Computed change in volume per atom, distance to the site's neighbours and maximum gap near the Fermi level of point defects in crystals that contain sulfur

The table lists the change in volume per atom, distance to the site's neighbours and maximum gap near the Fermi level of 8 point defects in crystals that contain sulfur, which we calculate with N12 in VASP 6.6.1.

| crystal | crystal structure | defect | change in volume (%) | mean distance to neighbours (Å) | max. gap near the Fermi level (eV) |
|---|---|---|---|---|---|
| ZnCd5Se2S4 | Cm | Cl-doped, cell of 24 atoms | 2.830 | 2.75 | 1.06 |
| AlCu2BS4 | I-4 | Sn-doped, cell of 32 atoms | 3.065 | 2.53 | 0.92 |
| Cu2HgGeS4 | I-42m | In-doped, cell of 32 atoms | 0.750 | 2.52 | 0.27 |
| Ag3PS4 | Pmn2_1 | Te-doped, cell of 32 atoms | 1.840 | 2.43 | 1.11 |
| SnS2 | Fd-3m | Ru-doped, cell of 24 atoms | -1.431 | 2.36 | 0.90 |
| CuInS2 | P-4m2 | P-doped, cell of 32 atoms | 0.119 | 2.34 | 0.42 |
| CdS | zinc blende | Fe-doped, cell of 32 atoms | -1.881 | 2.31 | 0.79 |
| Cu2GeSe2S | Cmc2_1 | P-doped, cell of 36 atoms | -0.257 | 2.26 | 0.28 |

At 2.75 Å, the distance to the site's neighbours of Cl-doped ZnCd5Se2S4 exceeds that of every other crystal here, and at 2.26 Å, the distance to the site's neighbours of P-doped Cu2GeSe2S falls below all the rest. Crystals with a larger change in volume per atom mostly have a larger distance to the site's neighbours as well. Sn-doped AlCu2BS4 and Cl-doped ZnCd5Se2S4 run against this tendency: Sn-doped AlCu2BS4 has the larger change in volume per atom of the two (3.065 % against 2.830 %), yet its distance to the site's neighbours, 2.53 Å, is smaller than that of Cl-doped ZnCd5Se2S4, 2.75 Å.